## Table of effective electron mass and band gap for sheets that contain sulfur

This table contains calculated effective electron mass and band gap for 6 sheets that contain sulfur. Method: GLLB-SC. Program: GPAW. The crystal structures were relaxed beforehand with rev-vdW-DF2.

| crystal | form | electron mass (mₑ) | band gap (eV) |
|---|---|---|---|
| WS2 | single layer | 0.311 | 2.5 |
| ZnSnS2 | single layer | 0.613 | 3.0 |
| Mo2SeS3 | 2 layers | 0.510 | 1.5 |
| MoS2 | single layer | 0.450 | 2.4 |
| Ge4TeSeS2 | 2 layers | 0.215 | 1.6 |
| GeSnSeS | 2 layers | 0.500 | 1.4 |

No clear relation between effective electron mass and band gap is seen in this table. The largest band gap in the table belongs to ZnSnS2 (3.0 eV), the smallest band gap to GeSnSeS (1.4 eV).